Calculations with revPBE+D4 in VASP 6.6.1 gave the density and lattice parameter a of 9 crystals of the CsCl type, which are listed in the table. No calculation was needed for the mean atomic mass, which followed from the formula.

```
crystal,density (g/cm³),mean atomic mass (u),a (Å)
AlFe,6.0,41,2.841
WS,13.7,108,2.971
SnTe,7.5,123,3.784
SiO,3.4,22,2.781
PbTe,8.6,167,4.018
PbS,8.5,120,3.603
AlRu,8.1,64,2.972
PbSe,9.2,143,3.723
AlNi,6.1,43,2.852
```

The lattice parameter a ranged from 2.781 Å for SiO to 4.018 Å for PbTe. In most pairs of crystals, the one with the higher mean atomic mass also had the larger lattice parameter a. WS and AlRu did not fit this. The mean atomic mass of WS was higher (108 u against 64 u), but its lattice parameter a, 2.971 Å, was smaller than the 2.972 Å of AlRu. For the series PbS 3.603 Å, PbSe 3.723 Å, PbTe 4.018 Å, where one element was replaced by the next heavier one in its group each time, the lattice parameter a rose throughout. Of the crystals in the table, 3 contain lead. Their mean lattice parameter a was 3.781 Å, against 3.034 Å for the others.